**Data brief: lattice parameter a and density of crystals with the spinel structure**

The lattice parameter a and density of 13 crystals with the spinel structure were computed at the PET-OMat-S level with UPET 0.3.1. The table below gives the results. The mean atomic mass in the table was not a calculated result but followed from the formula.

```
crystal,mean atomic mass (u),a (Å),density (g/cm³)
Cr2AgTe4,103.2,11.50,6.30
Cr2CuSe4,69.1,10.39,5.72
Cr2HgS4,61.8,10.34,5.20
In2CuO4,51.0,9.05,6.40
MgIn2O4,45.4,9.06,5.69
Ti2FeS4,40.0,10.01,3.70
GeFe2O4,35.5,8.52,5.33
ZnAl2S4,35.4,10.08,3.21
MnNi2O4,33.8,8.39,5.31
Ge2SiN4,32.8,8.13,5.66
Al2PdO4,32.1,8.44,4.97
CaCo2O4,31.7,8.50,4.80
Mg2TiO4,22.9,8.47,3.51
```

Crystals with a higher density mostly had a higher mean atomic mass as well. Against this, Ge2SiN4 had a higher density than Ti2FeS4 (5.66 g/cm³ and 3.70 g/cm³), while its mean atomic mass was lower (32.8 u and 40.0 u). Although its atoms were heavier on average, Ti2FeS4 had the lower density of the two. This followed from its larger volume per atom (17.921 Å³ for Ti2FeS4, 9.607 Å³ for Ge2SiN4), since density is mean atomic mass over volume per atom. For Cr2AgTe4 the density was 6.30 g/cm³ and the mean atomic mass 103.2 u. For In2CuO4 the density was close, at 6.40 g/cm³, but the mean atomic mass was 51.0 u.